## Results for point defects in crystals that contain antimony: substitution energy, change in volume per atom and distance to the site's neighbours

Collected below are the substitution energy, change in volume per atom and distance to the site's neighbours of 11 point defects in crystals that contain antimony, obtained from PET-OMAD-S+D3(BJ) calculations carried out with UPET.

```
crystal,crystal structure,defect,substitution energy (eV),change in volume (%),mean distance to neighbours (Å)
Sb2Te2S,P3m1,"Se-doped, cell of 45 atoms",0.1,0.364,2.826
Al5GaSb6,P3m1,"Sn-doped, cell of 36 atoms",0.3,0.947,2.782
BiSb5Te6,P3m1,"Pb-doped, cell of 36 atoms",-0.4,0.517,3.115
Bi2Sb2Se3S3,R3m,"Cl-doped, cell of 30 atoms",-0.5,0.541,3.055
Al2Ga3SbAs4,R3m,"C-doped, cell of 30 atoms",2.1,-4.094,2.018
BiSbTe2Se,R3m,"Pb-doped, cell of 35 atoms",-0.4,0.369,3.047
Al5In2Sb6As,Cm,"Ga-doped, cell of 28 atoms",-0.1,-0.161,2.619
Al4Sb2AsP,P-42m,"Mg-doped, cell of 32 atoms",0.2,0.786,2.619
Sb4Te3Se3,P-1,"Bi-doped, cell of 30 atoms",1.2,0.788,3.043
Sb2Te2Se,C2/m,"Cl-doped, cell of 30 atoms",-0.6,-0.099,3.108
In2SbP,P-4m2,"Sn-doped, cell of 32 atoms",0.7,-0.017,2.727
```

A higher substitution energy generally goes along with a smaller distance to the site's neighbours in this table. The tendency is not without exceptions. Thus Bi-doped Sb4Te3Se3 has a higher substitution energy than Ga-doped Al5In2Sb6As (1.2 eV against -0.1 eV), yet its distance to the site's neighbours is larger: 3.043 Å compared with 2.619 Å. The 3 crystals that contain bismuth have a mean substitution energy of -0.4 eV, compared with 0.5 eV for the rest.

The defects are neutral, and their energies refer to atoms exchanged with the pure elements.